A table of longitudinal speed of sound and density for crystals of space group P-3m1

What the table holds is the longitudinal speed of sound and density of 20 crystals of space group P-3m1, and every value comes from a PBEsol calculation run in the unnamed plane-wave code.

\begin{tabular}{lrr}
\hline
crystal & longitudinal speed of sound (km/s) & density (g/cm³) \\
\hline
Ir3Si2 & 5.3 & 15.001 \\
Ta2VC3 & 7.2 & 12.119 \\
Ga2Ni9Ge & 5.9 & 9.334 \\
Al2CuRu3 & 6.4 & 8.994 \\
HfV2C3 & 8.0 & 8.883 \\
LaCe2O3 & 5.6 & 8.403 \\
Ti3SnPb2O9 & 6.5 & 7.583 \\
AlCo2Ge2 & 5.9 & 7.295 \\
TiNb2C3 & 9.1 & 7.004 \\
MgPb2SeS2 & 3.9 & 6.768 \\
LaLuAl2O6 & 6.5 & 6.269 \\
La2Se3 & 3.5 & 5.931 \\
CaMg2Bi2 & 3.5 & 5.705 \\
SrCd2F6 & 4.9 & 5.645 \\
Sc3CoCu2 & 5.5 & 5.615 \\
BaSr2Ti3O9 & 7.8 & 5.522 \\
LaYAl2O6 & 7.1 & 5.018 \\
Y3Mg2In & 4.5 & 4.579 \\
Sc5AlN6 & 9.9 & 4.355 \\
Ba2MgS3 & 4.5 & 4.140 \\
\hline
\end{tabular}

There is no obvious connection in this table between the longitudinal speed of sound of a crystal and its density. If we look down the density column, Ir3Si2 has the highest density, 15.001 g/cm³, while Ba2MgS3 has the lowest density, 4.140 g/cm³. Calculations like these do not tell us whether every one of these crystals can actually be made, and some exist only on paper.